A table of density and lattice parameter a for crystals of space group Pnma that contain bromine

We calculated the density and lattice parameter a of 6 crystals of space group Pnma that contain bromine using PET-OMAD-S as implemented in UPET 0.3.1. The table below collects the values.

```json
[
  {"crystal": "CsSrBr3", "density (g/cm³)": 3.88, "a (Å)": 8.3848},
  {"crystal": "MgInBr3", "density (g/cm³)": 4.54, "a (Å)": 9.3698},
  {"crystal": "CsPbBr3", "density (g/cm³)": 5.26, "a (Å)": 9.6692},
  {"crystal": "TlPbBr3", "density (g/cm³)": 6.73, "a (Å)": 8.2288},
  {"crystal": "PbBr2", "density (g/cm³)": 6.78, "a (Å)": 7.9584},
  {"crystal": "PbHBrO", "density (g/cm³)": 6.80, "a (Å)": 7.3045}
]
```

The density and the lattice parameter a tended to move in opposite directions in this table. A counterexample came from CsPbBr3 and CsSrBr3: with 5.26 g/cm³ the density of CsPbBr3 was higher than the 3.88 g/cm³ of CsSrBr3, but its lattice parameter a of 9.6692 Å was larger than 8.3848 Å. The largest lattice parameter a belonged to CsPbBr3 (9.6692 Å), the smallest to PbHBrO (7.3045 Å).